Results: maximum shift of a host atom and outward shift of the neighbours for point defects in crystals that contain tin

Below are the maximum shift of a host atom and outward shift of the neighbours for 12 point defects in crystals that contain tin. All values are my own calculations, done with r2SCAN in GPAW.

```
crystal      crystal structure                                                      defect  max. shift of a host atom (Å)  mean outward shift of neighbours (Å)
ZrSnS4                    Imma         S vacancy (next to 1 Sn and 2 Zr), cell of 23 atoms                          0.493                                 0.082
Si5GeSn2                 P-42m  Si vacancy (next to 1 Ge, 1 Si and 2 Sn), cell of 31 atoms                          0.442                                −0.171
Si3Ge5Sn2                 Imm2                  Si vacancy (site 1 of 2), cell of 29 atoms                          0.465                                −0.257
YAuSn             half-Heusler                         Sn-on-Au antisite, cell of 24 atoms                          0.131                                 0.115
Si3Ge2Sn2C3               P3m1            C-on-Si antisite (site 3 of 3), cell of 30 atoms                          0.304                                −0.304
Si10GeSn                    Cm                  Si vacancy (site 2 of 6), cell of 35 atoms                          0.681                                −0.214
Sn4PbTe5                I4/mmm                  Sn vacancy (site 2 of 2), cell of 29 atoms                          0.194                                −0.002
SiGeSnN4                  Imma                                Sn vacancy, cell of 27 atoms                          0.504                                 0.201
HfSiSn2O8                 Immm                         Hf-on-Sn antisite, cell of 24 atoms                          0.040                                 0.015
ZrTiPt2Sn2                 R3m                         Pt-on-Ti antisite, cell of 24 atoms                          0.061                                 0.058
Ge4SnTe3Se2                 Cm           Ge-on-Se antisite (site 2 of 2), cell of 30 atoms                          0.241                                −0.151
Si7Sn                    P-43m          Sn-on-Si antisite (next to 4 Si), cell of 32 atoms                          0.174                                 0.174
```

The maximum shift of a host atom ranges from 0.040 Å for the Hf-on-Sn antisite in HfSiSn2O8 to 0.681 Å for the Si vacancy in Si10GeSn. There is no clear tendency linking outward shift of the neighbours and maximum shift of a host atom among these entries. The 6 crystals that contain germanium have a mean maximum shift of a host atom of 0.440 Å, the others one of 0.182 Å.